**Computed substitution energy and density of states near the Fermi level across point defects in crystals that contain germanium**

The table lists substitution energy and density of states near the Fermi level for 6 point defects in crystals that contain germanium. All values were calculated with PBE in Quantum ESPRESSO.

```json
[
  {"crystal": "NiPtSiGe", "crystal structure": "Pm", "defect": "Ga-doped, cell of 32 atoms", "substitution energy (eV)": 2.34, "DOS within 0.4 eV of the Fermi level (states/eV per atom)": 0.4},
  {"crystal": "Li2CdSiGe2", "crystal structure": "R3m", "defect": "Pb-doped, cell of 24 atoms", "substitution energy (eV)": 1.84, "DOS within 0.4 eV of the Fermi level (states/eV per atom)": 0.3},
  {"crystal": "CaPd2Ge2", "crystal structure": "I4/mmm", "defect": "As-doped, cell of 25 atoms", "substitution energy (eV)": -0.09, "DOS within 0.4 eV of the Fermi level (states/eV per atom)": 0.5},
  {"crystal": "Pd4SiGe", "crystal structure": "P-6", "defect": "Ga-doped, cell of 36 atoms", "substitution energy (eV)": -0.31, "DOS within 0.4 eV of the Fermi level (states/eV per atom)": 0.3},
  {"crystal": "Pd6Si2Ge", "crystal structure": "P3", "defect": "Al-doped, cell of 27 atoms", "substitution energy (eV)": -0.40, "DOS within 0.4 eV of the Fermi level (states/eV per atom)": 0.3},
  {"crystal": "Ge3C", "crystal structure": "P3m1", "defect": "B-doped, cell of 36 atoms", "substitution energy (eV)": -1.81, "DOS within 0.4 eV of the Fermi level (states/eV per atom)": 0.2}
]
```

Substitution energy spans from -1.81 eV for B-doped Ge3C to 2.34 eV for Ga-doped NiPtSiGe. So Ga-doped NiPtSiGe has the highest substitution energy and B-doped Ge3C the lowest substitution energy. In most cases, the substitution energy is higher when the density of states near the Fermi level is higher. This is a tendency, not a law. Not every crystal fits. As-doped CaPd2Ge2 has a higher density of states near the Fermi level than Ga-doped NiPtSiGe (0.5 states/eV per atom against 0.4 states/eV per atom), but a lower substitution energy (-0.09 eV against 2.34 eV). All defects here are neutral. Energies refer to atoms exchanged with the pure elements.